## Values of effective electron mass, minimum optical phonon frequency, volume per atom and maximum zone-centre phonon frequency without LO shift across crystals of space group Amm2

We ran r2SCAN calculations in VASP on 10 crystals of space group Amm2 and collected their effective electron mass, minimum optical phonon frequency, volume per atom and maximum zone-centre phonon frequency without LO shift in the table below.

```
crystal     electron mass (mₑ)  min. optical phonon at Γ (cm⁻¹)  volume per atom (Å³)  max. phonon at Γ, no LO shift (cm⁻¹)
In4AsP3                   0.06                             48.4                  26.4                                   322
AlIn3Sb2P2                0.06                             40.9                  28.7                                   353
Ga3InAs4                  0.03                             45.2                  24.2                                   256
Ga4As3P                   0.08                             63.2                  22.1                                   345
Ag2PtI3Br                 0.37                            -60.5                  31.2                                   226
GaIn3P4                   0.09                             55.6                  24.3                                   345
Al4AsP3                   0.31                             93.2                  21.1                                   432
CsCN                      0.68                             46.7                  25.6                                  2152
ZrSi3C4                   0.43                            156.7                  11.8                                   849
HfSi3C4                   0.41                            140.7                  11.7                                   868
```

The highest minimum optical phonon frequency belongs to ZrSi3C4, with 156.7 cm⁻¹, and the lowest minimum optical phonon frequency to Ag2PtI3Br, with -60.5 cm⁻¹. On the whole, the minimum optical phonon frequency goes down as the volume per atom goes up. Expect some exceptions. An exception to watch for is In4AsP3. Its volume per atom of 26.4 Å³ is above the 24.2 Å³ of Ga3InAs4, and still its minimum optical phonon frequency (48.4 cm⁻¹) is higher than that of Ga3InAs4 (45.2 cm⁻¹). Split the table in two: the 3 crystals that contain carbon average 114.7 cm⁻¹ in minimum optical phonon frequency, and the rest average 40.9 cm⁻¹. If you see a negative entry among these phonon frequencies, it is an imaginary frequency. That alone is enough to say the structure is not stable in this form.